Below are densities of states near the Fermi level of 13 crystals that contain tin. None of the values is measured. They were computed in CP2K with PBE. The structures were relaxed beforehand with PBE+D3(BJ). The mean atomic mass column needs no calculation. The formula alone fixes it.

```json
[
  {"crystal": "Hf2SnTe6", "structure": "P-3m1", "DOS within 0.2 eV of the Fermi level (states/eV per atom)": 0.297, "mean atomic mass (u)": 137.92},
  {"crystal": "ReSnSe4", "structure": "P-6m2", "DOS within 0.2 eV of the Fermi level (states/eV per atom)": 0.553, "mean atomic mass (u)": 103.47},
  {"crystal": "HfSnSe4", "structure": "P2/m", "DOS within 0.2 eV of the Fermi level (states/eV per atom)": 0.221, "mean atomic mass (u)": 102.18},
  {"crystal": "TaSn2Se6", "structure": "P-3m1", "DOS within 0.2 eV of the Fermi level (states/eV per atom)": 0.261, "mean atomic mass (u)": 99.13},
  {"crystal": "SnTeS", "structure": "P-3m1", "DOS within 0.2 eV of the Fermi level (states/eV per atom)": 0.408, "mean atomic mass (u)": 92.79},
  {"crystal": "Sn2TeS3", "structure": "P3m1", "DOS within 0.2 eV of the Fermi level (states/eV per atom)": 0.389, "mean atomic mass (u)": 76.87},
  {"crystal": "SnSeS", "structure": "R3m", "DOS within 0.2 eV of the Fermi level (states/eV per atom)": 0.322, "mean atomic mass (u)": 76.58},
  {"crystal": "MoSnSe2S2", "structure": "P3m1", "DOS within 0.2 eV of the Fermi level (states/eV per atom)": 0.248, "mean atomic mass (u)": 72.79},
  {"crystal": "NbSnSe2S2", "structure": "P3m1", "DOS within 0.2 eV of the Fermi level (states/eV per atom)": 0.544, "mean atomic mass (u)": 72.28},
  {"crystal": "NbSnS4", "structure": "P2/m", "DOS within 0.2 eV of the Fermi level (states/eV per atom)": 0.437, "mean atomic mass (u)": 56.64},
  {"crystal": "NbSnS4", "structure": "C2/m", "DOS within 0.2 eV of the Fermi level (states/eV per atom)": 0.404, "mean atomic mass (u)": 56.64},
  {"crystal": "TiSnS4", "structure": "P2/m", "DOS within 0.2 eV of the Fermi level (states/eV per atom)": 0.168, "mean atomic mass (u)": 49.14},
  {"crystal": "CoSnH3", "structure": "Cmcm", "DOS within 0.2 eV of the Fermi level (states/eV per atom)": 0.400, "mean atomic mass (u)": 36.13}
]
```

The density of states near the Fermi level spans from 0.168 states/eV per atom for TiSnS4 to 0.553 states/eV per atom for ReSnSe4. Knowing the mean atomic mass of a crystal here says little about its density of states near the Fermi level. MoSnSe2S2 and NbSnSe2S2 have nearly the same mean atomic mass: 72.79 u and 72.28 u. Their densities of states near the Fermi level differ clearly: 0.248 states/eV per atom and 0.544 states/eV per atom. Mean density of states near the Fermi level: 0.462 states/eV per atom for the 3 crystals that contain niobium, 0.327 states/eV per atom for all others.